Table lists 15 gallium-doped crystals with distance to the site's neighbours and maximum gap near the Fermi level, calculated with r2SCAN in VASP.

| crystal | crystal structure | defect | mean distance to neighbours (Å) | max. gap near the Fermi level (eV) |
|---|---|---|---|---|
| Si7Ge | P2_1/m | Ga-doped, cell of 32 atoms | 2.3916 | 0.50 |
| SiGe3 | Cm | Ga-doped, cell of 24 atoms | 2.4080 | 0.44 |
| Si | diamond | Ga-doped, cell of 32 atoms | 2.3877 | 0.69 |
| Al4SbP3 | Cm | Ga-doped, cell of 32 atoms | 2.4332 | 0.99 |
| Si3Ge | Pmma | Ga-doped, cell of 32 atoms | 2.3999 | 0.46 |
| AlF3 | R-3c | Ga-doped, cell of 32 atoms | 1.8792 | 8.23 |
| AlIn2N3 | P3m1 | Ga-doped, cell of 36 atoms | 2.0543 | 0.52 |
| Sr3AlAs3 | Cmce | Ga-doped, cell of 28 atoms | 2.5093 | 1.16 |
| Si3Ge2 | C2/m | Ga-doped, cell of 30 atoms | 2.4033 | 0.60 |
| AlBiO3 | R3c | Ga-doped, cell of 40 atoms | 1.9836 | 3.38 |
| MgZnO2 | R-3m | Ga-doped, cell of 32 atoms | 2.0700 | 2.62 |
| SiGeO4 | Cmmm | Ga-doped, cell of 24 atoms | 1.9321 | 4.11 |
| Cu2HgSiTe4 | I-42m | Ga-doped, cell of 32 atoms | 2.6239 | 0.31 |
| LiC | Immm | Ga-doped, cell of 32 atoms | 1.7806 | 1.00 |
| Sc2AlIn3N6 | Pm | Ga-doped, cell of 24 atoms | 2.3083 | 2.37 |

In most rows a larger distance to the site's neighbours goes with a smaller maximum gap near the Fermi level. Exception: Ga-doped Sr3AlAs3 has the larger distance to the site's neighbours (2.5093 Å vs 2.3916 Å for Ga-doped Si7Ge), but its maximum gap near the Fermi level is larger (1.16 eV vs 0.50 eV). Ga-doped Al4SbP3 against Ga-doped Si3Ge is a further case. The distance to the site's neighbours of Ga-doped Al4SbP3 is larger (2.4332 Å against 2.3999 Å), while its maximum gap near the Fermi level, at 0.99 eV, is larger than the 0.46 eV found for Ga-doped Si3Ge. Crystals that contain oxygen: 3, mean distance to the site's neighbours 1.9952 Å. All others: mean 2.2983 Å.